Density and volume per atom of crystals of space group R3m

We calculated the density and volume per atom of 13 crystals of space group R3m with PET-OMAD-S+D3(BJ), using UPET. The results are listed below. No calculation is needed for the mean atomic mass, since the formula determines it.

| crystal | density (g/cm³) | mean atomic mass (u) | volume per atom (Å³) |
|---|---|---|---|
| AlIn3Sb4 | 5.6 | 107.31 | 31.989 |
| InAlN2 | 5.6 | 42.45 | 12.669 |
| Mg2SeS | 2.8 | 39.91 | 23.512 |
| AlIn3P4 | 4.4 | 61.92 | 23.443 |
| AlIn3As4 | 5.4 | 83.89 | 26.030 |
| AlIn4Sb3As2 | 5.6 | 100.14 | 29.790 |
| Zn4PbSe5 | 6.0 | 86.36 | 23.963 |
| Zn5TeS4 | 4.8 | 58.27 | 20.198 |
| Ga5AsP4 | 4.5 | 54.74 | 20.011 |
| BiSbTe2S | 7.4 | 123.60 | 27.851 |
| BiSbTeSe2 | 7.5 | 123.26 | 27.209 |
| AsPTe2Se | 6.4 | 88.01 | 22.981 |
| AlGa3AsP3 | 4.1 | 50.50 | 20.224 |

Compared pair by pair, the crystal whose mean atomic mass is higher usually has the higher density too. The tendency does not hold for AlIn3P4 and InAlN2. Although AlIn3P4 has a higher mean atomic mass (61.92 u against 42.45 u), its density of 4.4 g/cm³ is lower than the 5.6 g/cm³ of InAlN2. Density is mean atomic mass over volume per atom. The atoms of AlIn3P4 are heavier than those of InAlN2, but the volume per atom of 23.443 Å³ against 12.669 Å³ is larger by more, so AlIn3P4 is less dense. Keep in mind that such calculations do not show whether a crystal can be made. Some of the crystals listed exist only on paper.